The values in the table are computed ones: the band gaps of 10 crystals that contain caesium, from r2SCAN+rVV10 runs in VASP 6.6.1. The crystal structures were relaxed beforehand with PBE, a different method from the one used for these values. The mean atomic mass in the table is not a result of the calculations but follows directly from the formula.

```
crystal,band gap (eV),mean atomic mass (u)
CsSrF3 (cubic perovskite),6.86,56
Cs4SnPBr3 (P-6m2),0.00,102
Cs2Se3 (Cmc2_1),0.98,101
CsBiF6 (R-3),3.40,57
CsAg3O2 (P-3m1),1.56,81
CsCuI3 (P6_3/mmc),0.00,115
Cs2InAuI6 (Pmn2_1),0.52,134
CsCuCl3 (P6_3/mmc),0.00,61
Cs2TiAgF6 (Fm-3m),0.00,54
CsMgI3 (P6_3/mmc),3.71,108
```

In this table the mean atomic mass and the band gap show no clear relation to each other. Of the crystals in the table, 3 contain fluorine. Their mean band gap is 3.42 eV, while the others have a mean of 0.97 eV.

A word of caution: whether each of these crystals can be made is not something these calculations show. Some exist only on paper.